### Worked example: bulk modulus, effective hole mass and elastic constant C11 of crystals that contain selenium

Consider the following 10 crystals that contain selenium. Their bulk modulus, effective hole mass and elastic constant C11 were calculated using VASP at the PBE level, and the results are given in the table. The mean atomic mass listed here is fixed by the formula and is not part of the computed data.

```
crystal,structure,bulk modulus (GPa),mean atomic mass (u),hole mass (mₑ),C11 (GPa)
Li3PSe4,I-42m,27,46,1.035,39
YAgSe2,P3m1,42,89,0.503,54
Sc3CuSe2S3,P-62m,45,50,1.439,68
Mg4TeSeS2,P3m1,45,46,0.486,69
Cd3SeS2,P3m1,50,80,0.315,77
MgBeSe2,P6_3mc,55,48,0.544,86
ZnSe,wurtzite,57,72,0.256,95
Al2CdSe4,spinel,63,69,0.562,80
ZnBe3Se4,P-43m,70,51,0.368,112
ZnBe3Se3S,R3m,74,45,0.401,141
```

The bulk modulus and the elastic constant C11 broadly rise together: the crystals with a higher bulk modulus are, for the most part, those with a higher elastic constant C11. Compare Al2CdSe4 with MgBeSe2: Al2CdSe4 has the higher bulk modulus, 63 GPa as against 55 GPa, and yet its elastic constant C11 (80 GPa) is lower than that of MgBeSe2 (86 GPa). No crystal in the table exceeds the elastic constant C11 of ZnBe3Se3S, which is 141 GPa, and none falls below that of Li3PSe4, which is 39 GPa. Taking the 3 crystals that contain zinc on their own, we find a mean elastic constant C11 of 116 GPa. For the remainder the mean is 68 GPa.